Collected here are the transverse speed of sound, minimum optical phonon frequency, volume per atom and longitudinal speed of sound of 7 crystals that contain magnesium. None of the values is taken from experiment, since each was obtained in a PET-MAD-S 1.6 calculation with UPET.

| crystal | transverse speed of sound (km/s) | min. optical phonon at Γ (cm⁻¹) | volume per atom (Å³) | longitudinal speed of sound (km/s) |
|---|---|---|---|---|
| LiMg2GaS4 (I-42m) | 2.9 | 124.32 | 21.466 | 5.668 |
| MgAl2AgAu2 (P-3m1) | 1.9 | 55.77 | 16.873 | 3.835 |
| Mg3Be2Se4S (I-4m2) | 2.8 | 51.84 | 21.657 | 5.293 |
| MgGePb2N4 (I-4) | 1.7 | 91.35 | 15.272 | 4.172 |
| MgPbTeSe (Pmm2) | 1.7 | 52.76 | 31.011 | 3.089 |
| MgGeN2 (R3m) | 4.3 | 172.02 | 11.938 | 7.527 |
| Mg3Zn5Te8 (Pm) | 1.9 | 26.26 | 30.365 | 3.692 |

On the whole, the transverse speed of sound is higher where the longitudinal speed of sound is higher, even if not every pair of crystals follows this pattern. One pair that departs from this trend is MgGePb2N4 and Mg3Zn5Te8. Although the longitudinal speed of sound of MgGePb2N4 is higher (4.172 km/s compared with 3.692 km/s), its transverse speed of sound of 1.7 km/s is lower than the 1.9 km/s found for Mg3Zn5Te8. The longitudinal speed of sound of MgGeN2, 7.527 km/s, is the highest in the set, whereas that of MgPbTeSe, 3.089 km/s, is the lowest.

Whether every one of these crystals can be made is not something these calculations reveal, and some of them exist only on paper.